Here we compare 11 crystals of three elements in terms of their densities of states near the Fermi level. The values were computed with PBE, using VASP 6.6.1. The crystal structures had been relaxed beforehand with PBEsol. The mean atomic mass is not a result of the calculations. It follows directly from the chemical formula.

```
crystal            DOS within 0.2 eV of the Fermi level (states/eV per atom)  mean atomic mass (u)
Hg2PBr (R3m)                                                           0.129                 128.0
Ga2Pb2Te5 (Cm)                                                         0.165                 132.4
InCuAu (P6_3/mmc)                                                      0.189                 125.1
HfWN2 (P-3m1)                                                          0.220                  97.6
ZnCu6Ge (P-6m2)                                                        0.304                  64.9
BaRu2P2 (I4/mmm)                                                       0.325                  80.3
Nb4CN3 (Pmmm)                                                          0.478                  53.2
MnZnTe2 (P-3m1)                                                        0.553                  93.9
Fe2CoNi5 (Pmmm)                                                        0.644                  58.0
Cu4SnN4 (P-43m)                                                        0.715                  47.7
Fe2Co3Ni3 (P-4m2)                                                      0.737                  58.1
```

On the whole, the density of states near the Fermi level is lower in crystals whose mean atomic mass is higher, although not in every case. A counterexample is provided by MnZnTe2 and ZnCu6Ge. With a mean atomic mass of 93.9 u, MnZnTe2 lies above ZnCu6Ge at 64.9 u, but its density of states near the Fermi level, at 0.553 states/eV per atom, is higher than the 0.304 states/eV per atom found for ZnCu6Ge. The density of states near the Fermi level is highest for Fe2Co3Ni3 (0.737 states/eV per atom) and lowest for Hg2PBr (0.129 states/eV per atom).